**Crystals of space group P4/nmm that contain oxygen: band gaps**

We calculated the band gaps for 7 crystals of space group P4/nmm that contain oxygen, using LDA in VASP, and collected the results in the table that follows. The starting point is a set of structures relaxed with rVV10, a different method from the one behind these results. The mean atomic mass is just the formula worked out, not something the calculations produce.

```
crystal,band gap (eV),mean atomic mass (u)
MgGeO2,1.357,32.23
CuGeO2,0.000,42.04
ZnGeO2,1.110,42.50
GeSnO2,0.682,55.83
SnO,0.369,67.35
GePbO2,1.184,77.96
PbO,1.232,111.60
```

Of all the crystals here, the band gap is largest for MgGeO2 (1.357 eV) and smallest for CuGeO2 (0.000 eV). If you try to line up the band gaps against the mean atomic masses, no clear pattern comes out for these crystals.